Table of calculated band gaps for crystals that contain titanium

For 8 crystals that contain titanium, the band gaps were calculated with PBEsol0. The calculations were performed with PySCF, and the results are collected in the table. The crystal structures were relaxed beforehand with PBEsol. The mean atomic mass depends only on the chemical formula and is therefore not a result of the calculations.

```
crystal	structure	band gap (eV)	mean atomic mass (u)
SrTiO3	cubic perovskite	3.940	36.70
PbTiO3	cubic perovskite	3.375	60.61
TiPtSn	half-Heusler	2.204	120.55
TiSiO4	F-43m	6.524	23.32
BaTiO3	cubic perovskite	3.832	46.64
TiO2	I4_1/amd	4.254	26.62
TiPtGe	half-Heusler	2.462	105.19
TiPtSi	half-Heusler	2.500	90.34
```

When the crystals are ranked by mean atomic mass, the order is the exact reverse of that obtained by ranking them by band gap, without exception.